We calculate the defect formation energy, outward shift of the neighbours and maximum shift of a host atom of 10 point defects in crystals that contain aluminium with LDA, running VASP, and collect the results in this table.

```
crystal    crystal structure                                      defect  defect formation energy (eV)  mean outward shift of neighbours (Å)  max. shift of a host atom (Å)
Al8Co3                  C2/m  Al vacancy (site 4 of 4), cell of 32 atoms                         -0.40                                 -0.10                          1.199
Al2InN3                   Cm   N vacancy (site 1 of 6), cell of 35 atoms                          3.50                                  0.07                          0.602
AlGaIn4N6               P3m1  In vacancy (site 3 of 4), cell of 35 atoms                          6.69                                  0.11                          0.184
VAlPb2O6                Amm2         Pb-on-Al antisite, cell of 40 atoms                          7.61                                  0.13                          0.178
Ta2NbAl9                C2/m  Al vacancy (site 2 of 4), cell of 23 atoms                          2.78                                 -0.05                          0.134
AlInSbP                  R3m         Al-on-In antisite, cell of 28 atoms                         -0.57                                 -0.13                          0.130
InAlSb2                P-4m2         In-on-Al antisite, cell of 32 atoms                          0.11                                  0.11                          0.115
Al3Rh2Ir                Cmmm         Al-on-Ir antisite, cell of 24 atoms                          2.29                                  0.07                          0.093
AlIn2AsP2              P-3m1                As vacancy, cell of 23 atoms                          0.23                                  0.05                          0.073
MgAl2                  P-3m1         Al-on-Mg antisite, cell of 27 atoms                         -0.03                                 -0.03                          0.028
```

- The Al-on-In antisite in AlInSbP shows the lowest defect formation energy (-0.57 eV), while the Pb-on-Al antisite in VAlPb2O6 shows the highest (7.61 eV).
- The data show a tendency for the outward shift of the neighbours to follow the defect formation energy, so crystals with a higher defect formation energy mostly show a larger outward shift of the neighbours.
- The Al vacancy in Ta2NbAl9 and the In-on-Al antisite in InAlSb2 run against this tendency: the Al vacancy in Ta2NbAl9 has the higher defect formation energy (2.78 eV against 0.11 eV), yet its outward shift of the neighbours is smaller (-0.05 Å against 0.11 Å).